A table of lattice parameter c and mean nearest-neighbour distance for crystals with the hcp structure

What this table holds is the lattice parameter c and mean nearest-neighbour distance of 9 crystals with the hcp structure. None of it is measured: every value comes from MACE-MPA-0 calculations run in MACE.

\begin{tabular}{lrr}
\hline
crystal & c (Å) & mean nearest-neighbour distance (Å) \\
\hline
V & 4.701 & 2.59 \\
Ta & 5.126 & 2.89 \\
Rh & 4.415 & 2.71 \\
Ir & 4.487 & 2.73 \\
Mn & 4.072 & 2.49 \\
Sn & 5.587 & 3.37 \\
W & 5.044 & 2.76 \\
Cd & 5.784 & 3.03 \\
Er & 5.597 & 3.47 \\
\hline
\end{tabular}

Of all the crystals here, the mean nearest-neighbour distance is largest for Er (3.47 Å) and smallest for Mn (2.49 Å). There is a tendency here: where the lattice parameter c is larger, the mean nearest-neighbour distance is usually larger too. An exception is V: its lattice parameter c is larger than that of Rh (4.701 Å against 4.415 Å), yet its mean nearest-neighbour distance is smaller (2.59 Å against 2.71 Å).